### Numerical experiment: minimum optical phonon frequency and Fermi velocity of crystals of space group P4/mmm

In this experiment 15 crystals of space group P4/mmm were calculated with PBEsol in VASP, and their minimum optical phonon frequency and Fermi velocity are set out below.

```
crystal  min. optical phonon at Γ (cm⁻¹)  mean Fermi velocity (×10⁵ m/s)
LaNbC2                           −450.58                            4.49
Au2HgN                            −82.38                            5.90
AlSnTe2                            45.20                            6.02
Ga2PdPt                            55.07                            8.32
AlCoAg2                            92.99                            3.15
In2CoNi                           113.89                            4.98
Ga2Ru                             126.46                            8.59
TaVW2                             138.29                            5.90
Ti2CoMo                           138.76                            2.77
NbW3                              151.22                            8.01
Co3Ni                             158.61                            3.06
Fe2CoRh                           161.09                            2.89
TaNbC2                            183.85                            8.69
ZrTiN2                            225.11                            7.46
FeSi2                             229.69                            2.36
```

No clear relation between the Fermi velocity and the minimum optical phonon frequency appears in this table. For the 5 crystals that contain cobalt, the mean Fermi velocity comes to 3.37 ×10⁵ m/s. The remaining crystals average 6.57 ×10⁵ m/s. The Fermi velocity ranges from 2.36 ×10⁵ m/s for FeSi2 to 8.69 ×10⁵ m/s for TaNbC2. Negative values in the list of phonon frequencies stand for imaginary frequencies. A structure showing one or more of these is not stable in the present form.